For this report I calculated the band gap and effective hole mass of 7 crystals that contain thallium with revPBE, using FLEUR, and the results are collected in the table. Before these calculations, I had relaxed the crystal structures with PBE.

| crystal | structure | band gap (eV) | hole mass (mₑ) |
|---|---|---|---|
| TlCl | zinc blende | 3.4 | 1.79 |
| TlBr | zinc blende | 3.1 | 1.52 |
| TlI | zinc blende | 2.8 | 1.29 |
| LaTlSeS | R3m | 2.0 | 0.42 |
| YTlSeS | R3m | 1.5 | 0.32 |
| LuTlSeS | R3m | 1.2 | 0.30 |
| TiTl2CdTe4 | I-42m | 1.1 | 0.66 |

As far as I can see, the effective hole mass tends to be larger where the band gap is larger, with some exceptions. I noticed at least one case that does not fit. With 1.5 eV, the band gap of YTlSeS is larger than the 1.1 eV of TiTl2CdTe4, but the effective hole mass of YTlSeS is smaller, at 0.32 mₑ against 0.66 mₑ.

I also looked at the series TlCl 3.4 eV, TlBr 3.1 eV, TlI 2.8 eV. Here a single element is replaced by the next one down its group, and each replacement lowers the band gap. For the 3 crystals that contain sulfur, I got a mean band gap of 1.6 eV, compared with 2.6 eV for all other crystals in the table. The band gap ranges from 1.1 eV for TiTl2CdTe4 to 3.4 eV for TlCl.